# Films with (11-20) faces, calculated mean nearest-neighbour distance and surface energy

This entry records mean nearest-neighbour distance and surface energy for 16 films with (11-20) faces. None of the values are measured: each comes from a MACE-MPA-0 calculation in MACE.

```
crystal          crystal structure    film  mean nearest-neighbour distance (Å)  surface energy (J/m²)
IrRu(11-20)                WC type   8.2 Å                               2.6271                  3.123
Zr2CN(11-20)                  R-3m   4.9 Å                               2.2580                  3.016
TaN(11-20)                 WC type   7.3 Å                               2.1322                  2.678
FeCo6(11-20)                  R-3m   6.1 Å                               2.4115                  2.482
FeNi(11-20)                WC type   5.0 Å                               2.4371                  2.388
Al3Rh(11-20)                 P-6m2   7.3 Å                               2.5318                  1.342
ScZnGaO4(11-20)                R3m   4.9 Å                               1.9321                  1.137
GaAl3As4(11-20)                R3m   8.0 Å                               2.4525                  0.628
AlIn2P2N(11-20)               P3m1   7.7 Å                               2.2440                  0.608
InAgAu3(11-20)                P3m1   6.9 Å                               2.7933                  0.588
NiPdBi2(11-20)               P-3m1   4.2 Å                               2.6164                  0.552
BaNa2S2(11-20)               P-3m1  11.4 Å                               2.8613                  0.512
Al4GaSb5(11-20)                R3m   4.4 Å                               2.6515                  0.446
AlGaAsN(11-20)                P3m1   5.4 Å                               2.0173                  0.439
Cs2PdC2(11-20)               P-3m1   8.6 Å                               2.1698                  0.282
K4ZnSeC(11-20)                 R3m   5.5 Å                               2.6063                  0.106
```

No obvious pattern links the mean nearest-neighbour distance of these crystals to their surface energy. The highest surface energy in the table belongs to IrRu(11-20) (3.123 J/m²), and the lowest to K4ZnSeC(11-20) (0.106 J/m²).